**Density of states near the Fermi level and Fermi velocity for crystals that contain cobalt**

The table below lists the density of states near the Fermi level and Fermi velocity of 17 crystals that contain cobalt, calculated with PBE in GPAW 26.7.0. Geometries come from an earlier relaxation with PBEsol.

| crystal | structure | DOS within 0.2 eV of the Fermi level (states/eV per atom) | mean Fermi velocity (×10⁵ m/s) |
|---|---|---|---|
| MnFe2Co | P3m1 | 1.31 | 2.85 |
| Co2NiRu | P3m1 | 1.16 | 2.83 |
| TiTaCo2 | P4/mmm | 1.16 | 2.77 |
| FeCoPd | Imm2 | 1.06 | 2.58 |
| CoNiPd2 | Pmm2 | 1.03 | 3.06 |
| MnCoPb | half-Heusler | 0.97 | 2.69 |
| MnCo | CsCl type | 0.86 | 3.04 |
| Hf2CoCu | P4/mmm | 0.83 | 3.83 |
| AlCo3 | P-6m2 | 0.75 | 3.10 |
| CoCuSbAs | P3m1 | 0.67 | 4.46 |
| CoNiW2 | Pmmm | 0.67 | 3.94 |
| HfCoSi2 | Pmmm | 0.58 | 4.04 |
| TaAlCoRu | P4mm | 0.56 | 2.93 |
| Al2CoRu | P4/mmm | 0.53 | 4.10 |
| BeFeCoSi | F-43m | 0.52 | 3.97 |
| CoB | Cmcm | 0.35 | 3.21 |
| CoSi2 | fluorite | 0.34 | 7.53 |

For density of states near the Fermi level, the extremes are MnFe2Co with 1.31 states/eV per atom and CoSi2 with 0.34 states/eV per atom. On the whole, the density of states near the Fermi level runs against the Fermi velocity, with a higher Fermi velocity usually accompanied by a lower density of states near the Fermi level.

Compared with CoB, CoCuSbAs has the higher Fermi velocity (4.46 ×10⁵ m/s against 3.21 ×10⁵ m/s), but its density of states near the Fermi level, 0.67 states/eV per atom, is higher than the 0.35 states/eV per atom of CoB. Likewise, the pair of Hf2CoCu and TaAlCoRu does not follow the pattern, since Hf2CoCu has the higher Fermi velocity (3.83 ×10⁵ m/s against 2.93 ×10⁵ m/s) while its density of states near the Fermi level (0.83 states/eV per atom) is higher than that of TaAlCoRu (0.56 states/eV per atom). A mean density of states near the Fermi level of 0.48 states/eV per atom holds for the 3 crystals that contain silicon, against 0.85 states/eV per atom for all others.